**Films that contain copper and their calculated electron affinity, ionisation energy, surface energy and mean nearest-neighbour distance**

The table summarizes the electron affinity, ionisation energy, surface energy and mean nearest-neighbour distance computed for 10 films that contain copper, using the r2SCAN+D3(BJ)-ATM method as implemented in the unnamed code.

| crystal | crystal structure | film | electron affinity (eV) | ionisation energy (eV) | surface energy (J/m²) | mean nearest-neighbour distance (Å) |
|---|---|---|---|---|---|---|
| AlCuSe2(110) | I-42d | 4.0 Å | 3.091 | 6.0 | 0.5 | 2.336 |
| GaCuS2(100) | Pmn2_1 | 7.5 Å | 3.909 | 5.5 | 0.5 | 2.223 |
| Cu2GeS3(010) | Cc | 5.7 Å | 5.280 | 5.3 | 0.6 | 2.217 |
| CuBSe2(110) | I-42d | 7.4 Å | 3.922 | 5.2 | 0.4 | 2.102 |
| GaCuO2(10-10) | P6_3/mmc | 10.5 Å | 4.029 | 5.0 | 1.1 | 1.869 |
| AlGaCu2O4(11-20) | P-3m1 | 5.9 Å | 3.469 | 4.8 | 1.4 | 1.823 |
| SrCu2S2(101) | I4/mmm | 10.7 Å | 3.498 | 4.5 | 0.8 | 2.440 |
| ScIn2Cu3O6(010) | C2/m | 14.8 Å | 3.432 | 4.3 | 1.2 | 1.895 |
| CuScO2(11-20) | R-3m | 9.6 Å | 1.679 | 4.3 | 1.3 | 1.870 |
| Sr2ZnCu2S2O2(100) | I4/mmm | 6.0 Å | 3.026 | 3.8 | 1.1 | 2.240 |

With 1.4 J/m², the surface energy of AlGaCu2O4(11-20) is the highest in the set. The lowest surface energy, 0.4 J/m², is calculated for CuBSe2(110). In most cases, the ionisation energy is lower where the surface energy is higher. An exception is provided by AlGaCu2O4(11-20) and Sr2ZnCu2S2O2(100): AlGaCu2O4(11-20) has the higher surface energy (1.4 J/m² against 1.1 J/m²), yet its ionisation energy is higher (4.8 eV against 3.8 eV). Averaged over the 5 crystals that contain oxygen, the surface energy amounts to 1.2 J/m². The average over the rest of the table is 0.6 J/m².